The density of states near the Fermi level and work function of selected films that contain aluminium, as calculated

For 7 films that contain aluminium, we report the density of states near the Fermi level and work function as obtained from calculations with r2SCAN+rVV10, run in the unnamed plane-wave code. Structural relaxation was done in a separate, earlier step with r2SCAN, and the values here were computed on the resulting structures.

| crystal | crystal structure | film | DOS within 0.2 eV of the Fermi level (states/eV per atom) | work function (eV) |
|---|---|---|---|---|
| TiAlAg2(110) | P4/mmm | 8.4 Å | 0.610 | 4.328 |
| AlCuAg(100) | Imm2 | 9.1 Å | 0.373 | 4.343 |
| NbAl5Ni2(100) | I4/mmm | 7.9 Å | 0.334 | 4.479 |
| Al5CoRu4(110) | P4/mmm | 4.2 Å | 0.702 | 4.760 |
| Al5Ni2PtRu2(110) | P4/mmm | 6.4 Å | 0.414 | 4.829 |
| Al6Ni2CuPt(11-20) | P3m1 | 8.2 Å | 0.365 | 4.864 |
| Al5Co4Ru(110) | P4/mmm | 8.1 Å | 0.699 | 4.932 |

Of all entries, Al5CoRu4(110) has the highest density of states near the Fermi level, at 0.702 states/eV per atom, while NbAl5Ni2(100) has the lowest density of states near the Fermi level, at 0.334 states/eV per atom. There is no evident connection between the density of states near the Fermi level and the work function of the crystals listed here. Taken together, the 3 crystals in the table that contain nickel reach a mean density of states near the Fermi level of 0.371 states/eV per atom, while the others average 0.596 states/eV per atom.